# A comparison of volume per atom, elastic constant C12 and shear modulus in crystals that contain tin

Listed below are the volume per atom, elastic constant C12 and shear modulus of 18 crystals that contain tin, as obtained from calculations at the SevenNet-l3i5 level with SevenNet 0.13.0.

```
crystal             volume per atom (Å³)  C12 (GPa)  shear modulus (GPa)
Ge3Sn4Pb (P3m1)                    31.79         36                 10.5
Si2SnPbC2 (P3m1)                   17.86         82                 16.6
Sn5Te2S3 (R-3m)                    27.72         40                 17.3
Ni3SnPbS2 (R-3m)                   17.53         55                 19.9
Sn2TeS (P4/mmm)                    28.82         50                 20.7
Ni2AuSn (P-6m2)                    16.89        151                 22.7
Co2AuSn (P-6m2)                    17.06        135                 27.0
Cu2SiSnO4 (P-3m1)                  12.45         99                 30.5
V6InSn (Pm-3)                      15.45        131                 32.9
V6NiSn (Pm-3)                      14.00        139                 34.7
La2SnPbO6 (R-3)                    16.60         92                 37.9
ZrSnPb2O6 (R3m)                    14.82         84                 48.9
Mn3Fe3Sn2 (P-6m2)                  13.70        132                 54.5
MgSnO3 (R32)                       11.71        108                 71.4
CaSn2PbO6 (P4/mmm)                 13.75         84                 77.7
KLaSn2O6 (P4/mmm)                  13.84         77                 81.4
Ca3Hf4SnO12 (Im-3)                 13.32        107                 83.3
Si7SnC8 (P3m1)                     11.19        151                116.1
```

- Of all entries, Si7SnC8 has the highest shear modulus and Ge3Sn4Pb the lowest shear modulus, at 116.1 GPa and 10.5 GPa respectively.
- For most pairs of crystals in the table, the one with the higher shear modulus has the smaller volume per atom.
- One departure from the trend concerns ZrSnPb2O6 and Cu2SiSnO4. With 48.9 GPa against 30.5 GPa, ZrSnPb2O6 has the higher shear modulus, but its volume per atom (14.82 Å³) is larger than that of Cu2SiSnO4 (12.45 Å³).
- Of the crystals in the table, 3 contain sulfur. Their shear modulus averages 19.3 GPa, against 49.7 GPa for the others.